For 7 films that contain carbon, the table lists the electron affinity, surface energy and minimum direct gap as computed with HSE06. I ran all calculations in VASP 6.6.1.

| crystal | crystal structure | film | electron affinity (eV) | surface energy (J/m²) | minimum direct gap (eV) |
|---|---|---|---|---|---|
| MgCN2(11-20) | P6_3/mmc | 8.1 Å | 1.65 | 0.7 | 4.35 |
| Mg2C(111) | antifluorite | 9.4 Å | 1.98 | 1.0 | 1.25 |
| CdCN2(11-20) | R-3m | 15.9 Å | 2.21 | 0.5 | 3.37 |
| Sc2SeC(11-20) | R3m | 5.6 Å | 2.53 | 0.8 | 1.61 |
| Hf2CN4(11-20) | P-3m1 | 7.0 Å | 2.59 | 1.4 | 3.16 |
| SrB2C2(101) | I4/mcm | 8.9 Å | 2.87 | 1.3 | 1.09 |
| HC2N3(110) | Cmc2_1 | 3.9 Å | 3.20 | 0.4 | 4.18 |

Of all entries, MgCN2(11-20) has the largest minimum direct gap (4.35 eV) and SrB2C2(101) the smallest (1.09 eV). As a rule, though not without exceptions, the crystals with a larger minimum direct gap are those whose surface energy is lower. An exception: Hf2CN4(11-20) has a larger minimum direct gap than Mg2C(111) (3.16 eV against 1.25 eV), yet its surface energy of 1.4 J/m² is higher than the 1.0 J/m² of Mg2C(111). The mean minimum direct gap is 3.76 eV for the 4 crystals that contain nitrogen and 1.32 eV for those that do not.